The elastic constant C11, volume per atom, elastic constant C12 and elastic constant C44 reported here for 14 crystals that contain germanium are calculated values. I obtained them with PBE, as implemented in GPAW 26.7.0, and list them in the table.

| crystal | structure | C11 (GPa) | volume per atom (Å³) | C12 (GPa) | C44 (GPa) |
|---|---|---|---|---|---|
| TaGe | I4_1md | 202 | 18.1 | 174.21 | 34.39 |
| Fe3Ge | Fm-3m | 182 | 11.8 | 161.88 | 129.29 |
| Ni3Ge | Cu3Au type | 280 | 11.4 | 150.22 | 106.47 |
| Ge3N4 | I-43d | 253 | 11.7 | 144.05 | 144.08 |
| RuGe | P2_13 | 239 | 14.6 | 140.22 | 111.34 |
| GeSiC2 | P6_3mc | 433 | 11.4 | 98.49 | 139.12 |
| CdAg2Ge | Heusler | 66 | 19.3 | 75.25 | 12.51 |
| Si5Ge | P3m1 | 171 | 21.0 | 45.03 | 54.31 |
| SiGe | P-3m1 | 155 | 22.1 | 41.15 | 43.04 |
| Li9Ge4 | P6_3/mmc | 73 | 15.9 | 30.86 | 19.35 |
| GePb | zinc blende | 53 | 33.2 | 28.17 | 21.24 |
| GeS | R3m | 105 | 20.8 | 28.10 | 36.44 |
| Si2Ge | I4_1/amd | 165 | 21.5 | 24.53 | 68.81 |
| Sc3AlGe | Pm-3m | 169 | 25.2 | 6.68 | 21.76 |

On the whole, the elastic constant C12 falls as the volume per atom rises: where the volume per atom is larger, the elastic constant C12 is mostly lower. An exception is TaGe: its volume per atom of 18.1 Å³ is larger than that of GeSiC2 (11.4 Å³), but its elastic constant C12 is higher, 174.21 GPa compared with 98.49 GPa.